Calculated density of states near the Fermi level and outward shift of the neighbours for point defects in crystals that contain molybdenum

Calculated data: density of states near the Fermi level and outward shift of the neighbours of 6 point defects in crystals that contain molybdenum. Method: GFN1-xTB. Program: tblite 0.8.0.

| crystal | crystal structure | defect | DOS within 0.4 eV of the Fermi level (states/eV per atom) | mean outward shift of neighbours (Å) |
|---|---|---|---|---|
| NbMo3S8 | Pmm2 | S vacancy (site 3 of 4), cell of 23 atoms | 0.241 | -0.14 |
| TaWMo2Se8 | Pmm2 | Se vacancy (site 1 of 4), cell of 23 atoms | 0.318 | -0.28 |
| TaMo3Se8 | – | Se vacancy (site 2 of 4), sheet, cell of 35 atoms | 0.513 | -0.19 |
| TiWMo2Se8 | P-6m2 | Mo vacancy, cell of 35 atoms | 0.561 | 0.01 |
| NbWMo2S8 | Pmm2 | Mo vacancy (site 1 of 2), cell of 23 atoms | 0.563 | -0.02 |
| NbMoS4 | P-6m2 | Nb-on-Mo antisite, cell of 24 atoms | 0.699 | -0.01 |

The outward shift of the neighbours of the Mo vacancy in TiWMo2Se8 is 0.01 Å, the largest here. The outward shift of the neighbours of the Se vacancy in TaWMo2Se8 is -0.28 Å, the smallest here. Density of states near the Fermi level and outward shift of the neighbours tend to rise together. Where the density of states near the Fermi level is higher, the outward shift of the neighbours is mostly larger. An example that breaks the trend is the Se vacancy in TaWMo2Se8, whose density of states near the Fermi level of 0.318 states/eV per atom is higher than the 0.241 states/eV per atom of the S vacancy in NbMo3S8, but whose outward shift of the neighbours of -0.28 Å is smaller than the -0.14 Å of the S vacancy in NbMo3S8. Mean outward shift of the neighbours: -0.06 Å for the 3 crystals that contain niobium, -0.15 Å for the rest.